Here are 8 tellurium-doped crystals with their change in volume per atom, maximum gap near the Fermi level and distance to the site's neighbours, calculated with HSE06 using the unnamed plane-wave code.

| crystal | crystal structure | defect | change in volume (%) | max. gap near the Fermi level (eV) | mean distance to neighbours (Å) |
|---|---|---|---|---|---|
| Cu2ZnSnSe4 | I-4 | Te-doped, cell of 32 atoms | 1.078 | 0.69 | 2.7136 |
| CuPN2 | I-42d | Te-doped, cell of 32 atoms | 6.074 | 0.95 | 2.3712 |
| CdSe | wurtzite | Te-doped, cell of 36 atoms | 1.823 | 1.03 | 2.9604 |
| MgSnAsP | I2_12_12_1 | Te-doped, cell of 32 atoms | 1.829 | 1.38 | 2.8312 |
| In2O3 | R-3c | Te-doped, cell of 40 atoms | 1.824 | 1.63 | 2.1794 |
| SnO2 | P4_2/mnm | Te-doped, cell of 24 atoms | 2.394 | 1.78 | 2.1362 |
| WO3 | P4/ncc | Te-doped, cell of 32 atoms | -2.140 | 2.19 | 1.8805 |
| GeO2 | Pbcn | Te-doped, cell of 24 atoms | 6.667 | 2.42 | 2.0960 |

Where the maximum gap near the Fermi level is larger, the distance to the site's neighbours tends to be smaller. Te-doped CdSe doesn't follow this. Its maximum gap near the Fermi level is larger than that of Te-doped Cu2ZnSnSe4 (1.03 eV against 0.69 eV), yet its distance to the site's neighbours, 2.9604 Å, is larger than the 2.7136 Å of Te-doped Cu2ZnSnSe4.

Another case is Te-doped MgSnAsP, which has a larger maximum gap near the Fermi level than Te-doped CuPN2 (1.38 eV vs. 0.95 eV) and still ends up with a larger distance to the site's neighbours: 2.8312 Å, compared with 2.3712 Å for Te-doped CuPN2. A mean distance to the site's neighbours of 2.0730 Å holds for the 4 crystals that contain oxygen, compared with 2.7191 Å for the others.